# Effective electron mass and minimum direct gap computed for crystals that contain calcium

Table 1 gives calculated values of effective electron mass and minimum direct gap for 8 crystals that contain calcium. The calculations used LDA and were run in SIESTA 5.4.2. The atomic positions and cell shapes had been optimised with r2SCAN in advance. The mean atomic mass is not a calculated result. It follows directly from the chemical formula.

```
crystal                    electron mass (mₑ)  minimum direct gap (eV)  mean atomic mass (u)
CaHf2O5 (Cmcm)                          1.892                      4.7                  59.6
CaZr2PbO6 (Pmm2)                        0.928                      3.2                  52.6
BaCaSn2O6 (P4/mmm)                      0.167                      1.6                  51.1
CaZn2O3 (P3m1)                          0.283                      1.0                  36.5
CaZrO3 (cubic perovskite)               0.492                      3.5                  35.9
CaZrO3 (P4mm)                           0.631                      3.7                  35.9
Ca2NF (P-3m1)                           0.362                      1.5                  28.3
SrCaC2O6 (Pmc2_1)                       1.095                      4.7                  24.8
```

Crystals with a larger effective electron mass tend to have a larger minimum direct gap. CaZr2PbO6 runs against this tendency when compared with CaZrO3 (cubic perovskite). Its effective electron mass is larger, with 0.928 mₑ as opposed to 0.492 mₑ. Its minimum direct gap, however, is smaller, with 3.2 eV as opposed to 3.5 eV.

Not every crystal considered here is known to be producible. Calculations of this type cannot decide that question, and some of the crystals exist only in theory.